For 12 crystals of the Cu3Au type the table gives lattice parameter a, maximum zone-centre phonon frequency without LO shift and minimum optical phonon frequency. The numbers were calculated with PBE, run in GPAW 26.7.0.

| crystal | a (Å) | max. phonon at Γ, no LO shift (cm⁻¹) | min. optical phonon at Γ (cm⁻¹) |
|---|---|---|---|
| Cu3Si | 3.6542 | 260 | 130.33 |
| Ag3Ru | 4.0649 | 179 | 112.33 |
| NiCu3 | 3.6044 | 253 | 171.18 |
| Ag3Sn | 4.2620 | 135 | 79.01 |
| CrIr3 | 3.8155 | 179 | 121.14 |
| FeAg3 | 4.0655 | 174 | 100.08 |
| LaIn3 | 4.7836 | 137 | 70.11 |
| LiGa3 | 4.0891 | 296 | 90.24 |
| NbCo3 | 3.6345 | 256 | 185.05 |
| AlIn3 | 4.6324 | 131 | 47.89 |
| AlFe3 | 3.6601 | 352 | 226.66 |
| Ti3Sn | 4.1632 | 238 | 157.70 |

A larger lattice parameter a usually comes with a lower minimum optical phonon frequency here, with some exceptions. Take Ti3Sn and Ag3Ru: the lattice parameter a is larger for Ti3Sn (4.1632 Å against 4.0649 Å), but the minimum optical phonon frequency is higher (157.70 cm⁻¹ against 112.33 cm⁻¹).